**Crystals that contain tin: Poisson's ratio, mean nearest-neighbour distance, Young's modulus and Debye temperature**

UPET 0.3.1 was used to calculate the Poisson's ratio, mean nearest-neighbour distance, Young's modulus and Debye temperature of 9 crystals that contain tin with PET-OMat-S, and the results were entered in the table.

| crystal | structure | Poisson's ratio | mean nearest-neighbour distance (Å) | Young's modulus (GPa) | elastic Debye temperature (K) |
|---|---|---|---|---|---|
| GeSnPb | Imm2 | 0.283 | 2.7575 | 47.03 | 172.6 |
| Cu5AgSn2 | Pmm2 | 0.363 | 2.6675 | 79.96 | 244.1 |
| Zn2Sn2As3P | C2 | 0.263 | 2.4793 | 77.82 | 277.0 |
| GeSn | NiAs type | 0.385 | 2.9400 | 31.10 | 153.3 |
| InSnBi | I4mm | 0.435 | 3.3481 | 16.50 | 91.2 |
| Al3Cu12Sn | P-6m2 | 0.335 | 2.5839 | 122.80 | 347.2 |
| CuPd3Sn4 | P-3m1 | 0.396 | 2.7211 | 55.27 | 185.6 |
| Ni2AuSn | Cmcm | 0.394 | 2.6225 | 91.78 | 225.9 |
| Hf2GeSn | R3m | 0.396 | 2.7765 | 52.54 | 162.9 |

No crystal in the table exceeded Al3Cu12Sn in Young's modulus, which came to 122.80 GPa, and none fell below InSnBi, at 16.50 GPa. A higher Debye temperature mostly went together with a higher Young's modulus. Compared with Ni2AuSn, Zn2Sn2As3P had a higher Debye temperature, 277.0 K against 225.9 K, but a lower Young's modulus, 77.82 GPa against 91.78 GPa, contrary to the tendency. Divided into the 3 crystals that contain copper and the remaining ones, the table gave mean values of Young's modulus of 86.01 GPa and 52.80 GPa.